### Values of formation energy and volume per atom calculated for crystals that contain cobalt

The 13 crystals that contain cobalt in the table were treated with r2SCAN in GPAW, and their formation energy and volume per atom are given as calculated. Unlike the other columns, the mean atomic mass comes from the formula, not from the calculations.

```
crystal         structure  mean atomic mass (u)  formation energy (eV/atom)  volume per atom (Å³)
NaYCo4O8            F-43m                 33.97                      -1.769                  10.5
Al2Co        antifluorite                 37.63                      -0.198                  14.8
CoPtW2               Pmm2                155.42                       0.026                  14.2
MnInCo2           Heusler                 71.91                       0.006                  13.5
TaCo6Mo             P-6m2                 78.81                       0.036                  11.5
TiNbCo4             F-43m                 62.75                      -0.145                  12.7
TiCoSiGe           Pmn2_1                 51.88                      -0.335                  13.4
CoNi2Pd3Si3         I-4m2                 64.43                      -0.078                  14.3
CoGe2            fluorite                 68.06                      -0.032                  14.6
TaAlCo6             P-6m2                 70.19                      -0.060                  11.7
TiTaCo3Ru3           P4mm                 88.60                      -0.117                  12.9
VCo3           Cu3Au type                 56.94                      -0.008                  10.6
MgCo6P4             P-6m2                 45.62                      -0.535                  11.2
```

The lowest formation energy, -1.769 eV/atom, belongs to NaYCo4O8, and the highest, 0.036 eV/atom, to TaCo6Mo. Ordered by mean atomic mass, the crystals fall roughly into the same order of formation energy. Compared with VCo3, TiTaCo3Ru3 has a higher mean atomic mass (88.60 u against 56.94 u) but a lower formation energy (-0.117 eV/atom against -0.008 eV/atom), contrary to the trend.